### Results for crystals that contain arsenic: band gaps

Listed below are 7 crystals that contain arsenic together with their band gaps. These quantities were computed with PBEsol, and the calculations were run in CP2K 2026.2. The atomic positions and cell shapes were taken from earlier relaxations carried out with HSE06. The mean atomic mass follows from the formula of each compound and is included for reference, not as a calculated result.

| crystal | mean atomic mass (u) | band gap (eV) |
|---|---|---|
| Zn2GeSnAs4 (I-4) | 77.72 | 0.0 |
| GaCdAsS (R3m) | 72.28 | 0.4 |
| AlGa3Cd4As4S4 (R3m) | 69.61 | 0.6 |
| AlGaCd2As2S2 (Pm) | 66.94 | 0.7 |
| Al3GaCd4As4S4 (R3m) | 64.26 | 0.9 |
| AlCdAsS (R3m) | 61.59 | 1.1 |
| ZnAl4As4Se (R3m) | 55.20 | 1.5 |

Sorting the table by the mean atomic mass yields precisely the reverse of the sequence obtained by sorting it by the band gap. Of all the entries, ZnAl4As4Se shows the largest band gap (1.5 eV), while Zn2GeSnAs4 shows the smallest band gap (0.0 eV).